Here we have calculated the Debye temperature, elastic constant C44, shear modulus and elastic constant C11 for 14 elemental crystals, using rev-vdW-DF2 as the method and CP2K as the program, and collected the results in a table.

| crystal | structure | elastic Debye temperature (K) | C44 (GPa) | shear modulus (GPa) | C11 (GPa) |
|---|---|---|---|---|---|
| Pd | fcc | 279.3 | 73 | 49.4 | 219.28 |
| C | P6_3/mmc | 2220.0 | 476 | 521.7 | 1160.33 |
| Au | fcc | 141.7 | 33 | 22.2 | 176.27 |
| Cu | fcc | 355.3 | 79 | 52.1 | 185.95 |
| Mo | bcc | 455.4 | 100 | 119.0 | 472.46 |
| Hf | fcc | 225.2 | 69 | 48.4 | 142.36 |
| C | diamond | 2213.6 | 559 | 518.7 | 1047.75 |
| Si | diamond | 641.9 | 78 | 65.1 | 155.49 |
| Al | fcc | 411.0 | 29 | 26.2 | 103.34 |
| Ta | bcc | 253.1 | 73 | 65.6 | 272.53 |
| Tc | fcc | 487.4 | 175 | 143.7 | 451.73 |
| Mn | fcc | 581.0 | 173 | 126.2 | 391.57 |
| W | bcc | 374.8 | 148 | 154.6 | 532.50 |
| Nb | bcc | 223.9 | 14 | 25.8 | 254.65 |

There is a clear trend between the elastic constant C44 and the Debye temperature. On the whole, the crystals with a higher elastic constant C44 also show a higher Debye temperature. An exception can be found in Ta and Al. With 73 GPa, Ta has a higher elastic constant C44 than Al with 29 GPa, yet its Debye temperature (253.1 K) is lower than the Debye temperature of Al (411.0 K). Another case worth looking at is W, whose elastic constant C44 of 148 GPa is higher than the 78 GPa of Si, while its Debye temperature of 374.8 K is nevertheless lower than the 641.9 K we find for Si. Of all the crystals listed, C (P6_3/mmc) has the highest Debye temperature (2220.0 K) and Au the lowest (141.7 K).